**The maximum zone-centre phonon frequency without LO shift, formation energy and volume per atom of crystals that contain iron**

For 18 crystals that contain iron, we calculated the maximum zone-centre phonon frequency without LO shift, formation energy and volume per atom with PET-OMat-S, using UPET 0.3.1. The results are collected in the table that follows.

```
crystal,"max. phonon at Γ, no LO shift (cm⁻¹)",formation energy (eV/atom),volume per atom (Å³)
CaFeCoBi2 (I-4m2),205.40,0.068,23.0
Fe2Pd3Pt3 (P4mm),203.52,-0.164,14.8
AlInFe2Cu2 (P-6m2),296.47,0.080,13.9
Fe2CoPdB2 (Pma2),488.75,-0.146,9.7
FeNi4Pd2Pt (P4mm),255.72,-0.052,12.8
Sc2FeSe4 (spinel),253.39,-1.193,24.0
FePd3 (Cmmm),236.13,-0.066,14.7
FeSe4 (C2/m),256.47,-0.121,20.1
Fe2Ni2Pt3Ir (Pmmm),252.34,-0.157,13.5
K2FeAgH6 (P4/mmm),1577.91,0.011,12.3
V2FeRu (P4/mmm),305.84,-0.188,12.8
Fe9Pd2Pt (Cmmm),269.74,0.016,13.0
Fe2NiPt (P3m1),280.18,0.009,12.8
FeCo2NiB2 (Cm),516.45,-0.256,8.8
V2AlFe3 (P4/mmm),374.76,-0.292,11.8
Fe5Ni (Cmmm),292.84,0.017,11.5
FeGe3Te2SeS (Pm),258.27,-0.033,25.4
LaFe5 (P6/mmm),265.60,0.059,15.4
```

- Of all the crystals in the table, K2FeAgH6 has the highest maximum zone-centre phonon frequency without LO shift, at 1577.91 cm⁻¹, and Fe2Pd3Pt3 has the lowest, at 203.52 cm⁻¹.
- There is a general tendency in the table for a larger volume per atom to go along with a lower maximum zone-centre phonon frequency without LO shift.
- One exception is FeGe3Te2SeS. Its volume per atom of 25.4 Å³ is larger than the 14.8 Å³ of Fe2Pd3Pt3, but its maximum zone-centre phonon frequency without LO shift, at 258.27 cm⁻¹, is higher than that of Fe2Pd3Pt3, at 203.52 cm⁻¹.
- AlInFe2Cu2 and FeNi4Pd2Pt also go against the trend. Although AlInFe2Cu2 has the larger volume per atom of the two (13.9 Å³ versus 12.8 Å³), the maximum zone-centre phonon frequency without LO shift of AlInFe2Cu2 is higher: 296.47 cm⁻¹, compared with 255.72 cm⁻¹ for FeNi4Pd2Pt.